Listed here are 11 crystals that contain magnesium together with their band gaps, which were obtained from HSE06 calculations in the unnamed plane-wave code. Structural relaxation had been carried out separately with rVV10, prior to the calculations reported here. No calculation is involved in the mean atomic mass, which follows from the composition given by the formula.

| crystal | structure | mean atomic mass (u) | band gap (eV) |
|---|---|---|---|
| MgO | P4/mmm | 20.15 | 3.3 |
| MgO | rock salt | 20.15 | 6.2 |
| MgCdS2 | P-6m2 | 50.21 | 1.9 |
| MgSn3O4 | P4mm | 55.55 | 1.9 |
| MgZn2Ge3O6 | P3m1 | 39.08 | 1.6 |
| MgZn2Hg3O6 | P3m1 | 71.07 | 0.0 |
| MgZn2Sn3O6 | P3m1 | 50.60 | 1.3 |
| MgPbS2 | P-6m2 | 73.91 | 0.0 |
| Mg2FeBr5Cl | P3m1 | 59.94 | 0.0 |
| MgGe2Br6 | P-3m1 | 72.11 | 3.1 |
| MgGeO2 | P4/nmm | 32.23 | 2.1 |

- Moving to entries with a higher mean atomic mass, one usually finds that the band gap is smaller.
- This does not hold for MgGe2Br6 compared with MgZn2Ge3O6. With a higher mean atomic mass, 72.11 u versus 39.08 u, MgGe2Br6 nonetheless has a larger band gap, 3.1 eV versus 1.6 eV.
- The crystals MgZn2Hg3O6 and MgGe2Br6 have almost the same mean atomic mass, 71.07 u and 72.11 u, but clearly different values of band gap, 0.0 eV and 3.1 eV.